**Computed Young's modulus, bulk modulus, longitudinal speed of sound and transverse speed of sound across crystals that contain oxygen**

For 9 crystals that contain oxygen, we calculated the Young's modulus, bulk modulus, longitudinal speed of sound and transverse speed of sound with MACE-MPA-0 as implemented in MACE 0.3.16.

| crystal | structure | Young's modulus (GPa) | bulk modulus (GPa) | longitudinal speed of sound (km/s) | transverse speed of sound (km/s) |
|---|---|---|---|---|---|
| SrCaAg4O4 | C2 | 22.15 | 34.14 | 2.8 | 1.2 |
| BaSrCa2Sb2O | I4mm | 68.17 | 42.90 | 4.2 | 2.5 |
| Ba4CaO5 | I4/m | 94.25 | 65.98 | 4.6 | 2.6 |
| ZrHfPb2O6 | R3m | 149.26 | 126.12 | 4.8 | 2.6 |
| BaCaSn2O6 | P4/mmm | 202.30 | 141.90 | 6.4 | 3.6 |
| Al2GaAg3O6 | C2/m | 168.33 | 150.44 | 6.1 | 3.2 |
| ReWMoO9 | P3m1 | 201.20 | 162.20 | 6.7 | 3.6 |
| Ti2MnZnO6 | R3 | 154.57 | 174.90 | 7.3 | 3.5 |
| NbRuO4 | Cmmm | 160.89 | 203.03 | 6.8 | 3.1 |

Crystals with a higher transverse speed of sound tend to have a higher Young's modulus as well. A departure from this pattern appears for Ti2MnZnO6 and Al2GaAg3O6. The transverse speed of sound is higher for Ti2MnZnO6 (3.5 km/s) than for Al2GaAg3O6 (3.2 km/s), yet the Young's modulus is lower for Ti2MnZnO6 (154.57 GPa) than for Al2GaAg3O6 (168.33 GPa).

For the 4 crystals that contain calcium, the mean Young's modulus is 96.72 GPa. The remaining crystals average 166.85 GPa. BaCaSn2O6 shows the highest Young's modulus, 202.30 GPa. At the other end, SrCaAg4O4 has the lowest Young's modulus, 22.15 GPa.